### Density of states near the Fermi level, band gap and mean nearest-neighbour distance computed for a set of crystals of two elements

We ran r2SCAN+D3(BJ)-ATM calculations in the unnamed plane-wave code on 8 crystals of two elements and collected their density of states near the Fermi level, band gap and mean nearest-neighbour distance in the table below. The mean atomic mass column is taken from the formula, not from any of the runs.

| crystal | structure | mean atomic mass (u) | DOS within 0.2 eV of the Fermi level (states/eV per atom) | band gap (eV) | mean nearest-neighbour distance (Å) |
|---|---|---|---|---|---|
| AuPd | R-3m | 151.7 | 0.60 | 0.00 | 2.8220 |
| PdPt | R-3m | 150.8 | 1.79 | 0.00 | 2.7556 |
| AgPd | R-3m | 107.1 | 0.44 | 0.00 | 2.8142 |
| CuPd | R-3m | 85.0 | 0.44 | 0.00 | 2.6192 |
| TiSe2 | I4_1/amd | 68.6 | 0.26 | 0.00 | 2.5172 |
| MoP | WC type | 63.5 | 0.37 | 0.00 | 2.4459 |
| TiSi | Pnma | 38.0 | 0.27 | 0.00 | 2.4670 |
| TiS2 | I4_1/amd | 37.3 | 0.12 | 0.00 | 2.3828 |

Of all the entries, AuPd has the largest mean nearest-neighbour distance, at 2.8220 Å, and TiS2 has the smallest, at 2.3828 Å. The mean nearest-neighbour distance and the mean atomic mass mostly rise together here, with a few crystals out of step. For AgPd and PdPt the rule breaks down. The mean nearest-neighbour distance is 2.8142 Å for AgPd and 2.7556 Å for PdPt, while the mean atomic mass is 107.1 u for AgPd and 150.8 u for PdPt, so the mean atomic mass of AgPd is lower. For CuPd 2.6192 Å, AgPd 2.8142 Å, AuPd 2.8220 Å, where one element steps down its group, the mean nearest-neighbour distance climbs steadily from one member to the next.